## Calculated distance to the site's neighbours and change in volume per atom of aluminium-doped crystals

Using the unnamed code at the r2SCAN+rVV10 level, we obtained the distance to the site's neighbours and change in volume per atom of 12 aluminium-doped crystals, as listed below.

```
crystal,crystal structure,defect,mean distance to neighbours (Å),change in volume (%)
BN,zinc blende,"Al-doped, cell of 54 atoms",1.7439,2.68
BaZr2SnO6,Pmm2,"Al-doped, cell of 40 atoms",1.8305,0.63
NiMoO4,P2/c,"Al-doped, cell of 24 atoms",1.9200,-1.68
Ti3PbO8,Cmmm,"Al-doped, cell of 48 atoms",1.9404,-2.54
PtN2,Pa-3,"Al-doped, cell of 48 atoms",2.0397,-0.28
HgSe,zinc blende,"Al-doped, cell of 32 atoms",2.4256,-0.58
SiGe7,Pmn2_1,"Al-doped, cell of 32 atoms",2.4397,0.67
NiSi,P2_13,"Al-doped, cell of 32 atoms",2.4487,0.21
SnSb2Te2Se2,R3m,"Al-doped, cell of 28 atoms",2.4685,-1.93
Fe3Ge,Fm-3m,"Al-doped, cell of 32 atoms",2.4945,0.19
GaSb,zinc blende,"Al-doped, cell of 54 atoms",2.6562,0.11
MoTe2,P6_3/mmc,"Al-doped, cell of 24 atoms",2.7838,1.93
```

Comparing the change in volume per atom with the distance to the site's neighbours across the table reveals no clear trend. Separating the 3 crystals that contain oxygen from the rest gives mean changes in volume per atom of −1.20 % and 0.33 %, respectively.